**Computed electron affinity and minimum direct gap for a set of films with (10-10) faces**

For each of the 8 films with (10-10) faces below, the electron affinity and minimum direct gap were calculated with RPBE, using SIESTA 5.4.2. These calculations start from structures that had already been relaxed with PBEsol.

```
crystal             crystal structure              film  electron affinity (eV)  minimum direct gap (eV)
K2GeF6(10-10)                   P-3m1            14.6 Å                     0.8                    6.222
BN(10-10)                    wurtzite             8.8 Å                     2.5                    4.674
MgS(10-10)                     P6_3mc             6.9 Å                     2.7                    3.355
SiC(10-10)                     P6_3mc  10.7 Å, H-capped                     2.3                    2.649
Ge(10-10)                         R-3   3.6 Å, H-capped                     2.8                    2.496
Sr4Se3S(10-10)                   R-3m             6.3 Å                     2.4                    1.538
Ga3As2P(10-10)                 P6_3mc             6.8 Å                     3.5                    1.261
AlGa3In2As6(10-10)               P31m            18.4 Å                     3.7                    0.968
```

Crystals with a larger electron affinity generally have a smaller minimum direct gap, though not without exception. BN(10-10) does not follow this pattern: its electron affinity is larger than that of SiC(10-10) (2.5 eV against 2.3 eV), yet its minimum direct gap is larger (4.674 eV against 2.649 eV). Another exception is MgS(10-10), whose electron affinity of 2.7 eV is larger than the 2.4 eV of Sr4Se3S(10-10), while its minimum direct gap of 3.355 eV is nonetheless larger than that of Sr4Se3S(10-10), which is 1.538 eV. Of the crystals listed, AlGa3In2As6(10-10) has the largest electron affinity (3.7 eV) and K2GeF6(10-10) the smallest (0.8 eV).